Listed below are 6 crystals of space group P6_3/mmc that contain zinc with their density of states near the Fermi level and density, as obtained from r2SCAN calculations in VASP 6.6.1.

| crystal | DOS within 0.2 eV of the Fermi level (states/eV per atom) | density (g/cm³) |
|---|---|---|
| ZnPb3 | 0.475 | 10.271 |
| LiZn3 | 0.231 | 6.117 |
| Hf2ZnC | 0.477 | 11.108 |
| Mg3Zn | 0.300 | 2.946 |
| ZnAg3 | 0.232 | 9.799 |
| ZnSn3 | 0.451 | 7.201 |

The density of states near the Fermi level is highest for Hf2ZnC (0.477 states/eV per atom) and lowest for LiZn3 (0.231 states/eV per atom). Crystals with a higher density tend to have a higher density of states near the Fermi level. The tendency does not hold in every case. Compare LiZn3 and Mg3Zn: the former has the higher density (6.117 g/cm³ against 2.946 g/cm³), but its density of states near the Fermi level is lower (0.231 states/eV per atom against 0.300 states/eV per atom).